**Data on crystals of space group Pa-3: elastic constant C44, volume per atom and elastic constant C12**

Below are the elastic constant C44, volume per atom and elastic constant C12 of 7 crystals of space group Pa-3. All values come from PET-MAD-S 1.6 calculations run in UPET 0.3.1.

```
crystal  C44 (GPa)  volume per atom (Å³)  C12 (GPa)
PtTe2           13                 24.86       83.0
PdP2            57                 15.79       76.5
PtP2            92                 15.69       62.4
ZnSe2           44                 20.83       47.0
HgSe2           15                 26.08       43.4
GaP             62                 18.76       38.7
CdSe2           24                 24.77       37.4
```

The largest volume per atom in the table belongs to HgSe2, at 26.08 Å³, and the smallest to PtP2, at 15.69 Å³. The volume per atom and the elastic constant C44 tend to move in opposite directions: a larger volume per atom usually goes with a lower elastic constant C44. Compare HgSe2 and PtTe2: the volume per atom is 26.08 Å³ for HgSe2 and 24.86 Å³ for PtTe2, while the elastic constant C44 is 15 GPa and 13 GPa. So the crystal with the larger volume per atom here has the higher elastic constant C44. The series ZnSe2 20.83 Å³, CdSe2 24.77 Å³, HgSe2 26.08 Å³ shows the volume per atom rising at every step down the group.